Computed volume per atom and lattice parameter c for crystals of space group R3

For 8 crystals of space group R3, the table gives the volume per atom and lattice parameter c obtained from rVV10 calculations in VASP 6.6.1.

```
crystal     volume per atom (Å³)  c (Å)
ScAlGaInO6                  11.0  14.13
Sc2GaInO6                   11.9  14.37
AlGa2N3                     11.6  15.63
AgAuTcCl6                   22.8  17.09
Cr2SiGeS6                   19.5  18.51
Cr2SiGeSe6                  23.0  19.47
TiCrI6                      35.1  19.80
Cr2SiGeTe6                  28.8  20.69
```

The volume per atom ranges from 11.0 Å³ for ScAlGaInO6 to 35.1 Å³ for TiCrI6. Where the lattice parameter c is larger, the volume per atom is usually larger too. With a lattice parameter c of 15.63 Å, AlGa2N3 exceeds Sc2GaInO6 (14.37 Å) in this respect, yet the volume per atom of AlGa2N3, 11.6 Å³, is smaller than that of Sc2GaInO6, 11.9 Å³. Of the entries, 3 contain gallium, and their mean volume per atom is 11.5 Å³, compared with 25.8 Å³ for the remaining crystals.